**Basal-plane Drude plasma energy, density, mean nearest-neighbour distance and density of states near the Fermi level for a set of crystals of three elements**

Here are the basal-plane Drude plasma energy, density, mean nearest-neighbour distance and density of states near the Fermi level for 11 crystals of three elements. All values were calculated with PBEsol, using the unnamed code.

| crystal | basal-plane Drude plasma energy (eV) | density (g/cm³) | mean nearest-neighbour distance (Å) | DOS within 0.2 eV of the Fermi level (states/eV per atom) |
|---|---|---|---|---|
| LuCu2Si2 (I4/mmm) | 4.98 | 8.055 | 2.4508 | 0.20 |
| WMoGe4 (P4/mmm) | 2.55 | 10.613 | 2.6718 | 0.26 |
| CaCu2Si2 (I4/mmm) | 5.51 | 4.712 | 2.5083 | 0.30 |
| NbWGe4 (P4/mmm) | 4.41 | 10.202 | 2.7130 | 0.31 |
| LaInGe (P6_3/mmc) | 3.02 | 7.147 | 2.8735 | 0.31 |
| TaWMo (P3m1) | 7.15 | 15.836 | 2.7408 | 0.46 |
| LaAl2Ga2 (P-3m1) | 4.37 | 4.945 | 2.6690 | 0.49 |
| Mg2Ni3P (R-3m) | 3.60 | 5.649 | 2.4061 | 0.51 |
| W2MoN3 (P-6m2) | 7.12 | 13.954 | 2.1570 | 0.52 |
| TiCuS2 (P-3m1) | 4.67 | 4.988 | 2.4402 | 0.60 |
| HfMoC (P3m1) | 2.56 | 11.487 | 2.1675 | 0.68 |

In this table, the basal-plane Drude plasma energy and the density are not related in any clear way.